The table lists 11 crystals that contain aluminium. For each, the minimum optical phonon frequency, longitudinal speed of sound and elastic constant C11 come from PET-OMAD-S calculations run in UPET.

```
crystal              min. optical phonon at Γ (cm⁻¹)  longitudinal speed of sound (km/s)  C11 (GPa)
AlPt (P2_13)                                   89.63                                4.66      286.9
AlPd (P2_13)                                  127.01                                5.54      247.6
Al2CuRu (P4/mmm)                              148.17                                6.26      240.5
AlIn2As2N (I-4m2)                              62.80                                4.84      140.3
Al3InP4 (P-4m2)                                69.12                                6.45      136.8
AlAs (wurtzite)                                63.18                                5.64      121.9
AlIn3As4 (P-4m2)                               44.71                                4.15       95.5
Al3Ga2BSb6 (P3m1)                              28.95                                4.32       91.0
AlGaIn2As4 (P-42m)                             42.09                                4.36       83.5
SrAl2Bi2 (P6_3/mmc)                            32.88                                3.42       70.0
AlIn3Sb4 (P-43m)                               41.40                                3.63       61.2
```

The longitudinal speed of sound is highest for Al3InP4 (6.45 km/s) and lowest for SrAl2Bi2 (3.42 km/s). On the whole, the minimum optical phonon frequency is higher where the longitudinal speed of sound is higher.

Not every pair follows the tendency. Al3InP4 has a higher longitudinal speed of sound than AlPd (6.45 km/s against 5.54 km/s), yet its minimum optical phonon frequency of 69.12 cm⁻¹ is lower than the 127.01 cm⁻¹ of AlPd. Close in longitudinal speed of sound (5.54 km/s for AlPd, 5.64 km/s for AlAs), the two differ clearly in minimum optical phonon frequency: 127.01 cm⁻¹ and 63.18 cm⁻¹.